Here you will find 6 sheets that contain tin together with their band gap and mean nearest-neighbour distance. Every value comes from a PBEsol+D3 calculation run in GPAW.

| crystal | form | band gap (eV) | mean nearest-neighbour distance (Å) |
|---|---|---|---|
| SnTe2 | single layer | 0.000 | 2.925 |
| SnSeS | parallel, Se over S | 0.573 | 2.618 |
| SnSe2 | single layer | 0.731 | 2.702 |
| SnS2 | single layer | 1.527 | 2.563 |
| SnO2 | 3 layers | 2.321 | 2.092 |
| SnO | single layer | 2.992 | 2.218 |

At the upper end of the band gap range is SnO, with 2.992 eV. At the lower end is SnTe2, with 0.000 eV. On the whole, mean nearest-neighbour distance and band gap move in opposite directions here: a larger mean nearest-neighbour distance usually comes with a smaller band gap. One exception is SnSe2. Its mean nearest-neighbour distance is larger than that of SnSeS (2.702 Å against 2.618 Å), yet its band gap is larger (0.731 eV against 0.573 eV).